**Table of volume per atom and density for crystals that contain aluminium**

Calculations with EAM, performed in LAMMPS 22 Jul 2025, provide the volume per atom and density of 20 crystals that contain aluminium, which are shown in the table.

| crystal | structure | volume per atom (Å³) | density (g/cm³) |
|---|---|---|---|
| AlPt | CsCl type | 15.418 | 11.958 |
| AlNi3 | P-6m2 | 11.609 | 7.261 |
| AlAg | Pm | 16.689 | 6.709 |
| AlAg | Pbcm | 16.810 | 6.660 |
| AlFe3 | Fm-3m | 12.537 | 6.441 |
| Al6CoNi5 | P2/m | 11.420 | 6.232 |
| AlCoAg | half-Heusler | 17.507 | 6.127 |
| ZrAlCu | Imma | 16.425 | 6.125 |
| AlNi | P2_13 | 12.021 | 5.917 |
| Al2Ni | P-3m1 | 13.424 | 4.645 |
| Al5Cu3 | Pm | 15.046 | 4.491 |
| Al4Ag | C2/m | 16.651 | 4.304 |
| Al2Ni | antifluorite | 14.938 | 4.174 |
| Ti3Al | P6_3/mmc | 17.201 | 4.117 |
| TiAl4Cu | Amm2 | 16.119 | 3.766 |
| TiAl | P4/mmm | 16.729 | 3.715 |
| Al4Co | P-1 | 15.429 | 3.592 |
| Al6Co | C2/m | 14.953 | 3.503 |
| TiAl2 | I4_1/amd | 16.603 | 3.395 |
| Al7Cu | Pmmm | 16.075 | 3.259 |

Knowing the density of a crystal in this table does not allow a reliable guess at its volume per atom. Density can be written as the mean atomic mass divided by the volume per atom. When these are in u and Å³, the factor 1.6605 gives the density in g/cm³. Little separates Al6CoNi5 and ZrAlCu in density (6.232 g/cm³ and 6.125 g/cm³), but their volume per atom clearly differs, at 11.420 Å³ and 16.425 Å³ respectively.